### Work function and surface energy of films with (101) faces: calculated values

For 7 films with (101) faces, the work function and surface energy were calculated with the unnamed code at the PBEsol level. The results are given in the table.

\begin{tabular}{lrrrr}
\hline
crystal & crystal structure & film & work function (eV) & surface energy (J/m²) \\
\hline
RbIn2Au4(101) & I4/mcm & 12.1 Å & 3.251 & 0.69 \\
Zr2Fe(101) & I4/mcm & 10.4 Å & 3.809 & 2.03 \\
Ti4NbRu5(101) & P4/m & 11.2 Å & 3.828 & 3.05 \\
BaMn2P2(101) & I4/mmm & 3.6 Å & 3.980 & 1.41 \\
Al5CoRu4(101) & P4/mmm & 11.6 Å & 4.019 & 2.86 \\
Al3Fe4(101) & I4/mmm & 8.7 Å & 4.246 & 2.43 \\
CoSn2(101) & I4/mcm & 6.1 Å & 4.333 & 0.95 \\
\hline
\end{tabular}

Of all entries, CoSn2(101) has the largest work function and RbIn2Au4(101) the smallest, with 4.333 eV and 3.251 eV respectively. No systematic dependence of the surface energy on the work function can be discerned from these data.